**Calculated densities of states near the Fermi level of crystals that contain copper**

We calculated the densities of states near the Fermi level of 10 crystals that contain copper. The method was PBEsol. The calculations ran in SIESTA. The crystal structures were relaxed beforehand with LDA. The mean atomic mass is not a result of the calculations. It follows from the formula.

```
crystal,mean atomic mass (u),DOS within 0.2 eV of the Fermi level (states/eV per atom)
Ni3CuPt2 (P2/m),105,1.6
Cu3Pt (P2/m),96,0.3
Cu3Sn (P6_3/mmc),77,0.2
SrCuAgSi (R3m),72,0.3
Ni2Cu5 (R-3m),62,0.5
Ti2CoCu (P2_1/m),55,1.0
Al6CuRu (P-6m2),41,0.4
Zn3CuO4 (C2/m),40,0.4
Al6CoCu (P-6m2),36,0.4
Al6NiCu (P-6m2),36,0.5
```

Ni3CuPt2 has the highest density of states near the Fermi level, with 1.6 states/eV per atom. Cu3Sn has the lowest, with 0.2 states/eV per atom. There is no clear link between the density of states near the Fermi level and the mean atomic mass in this set.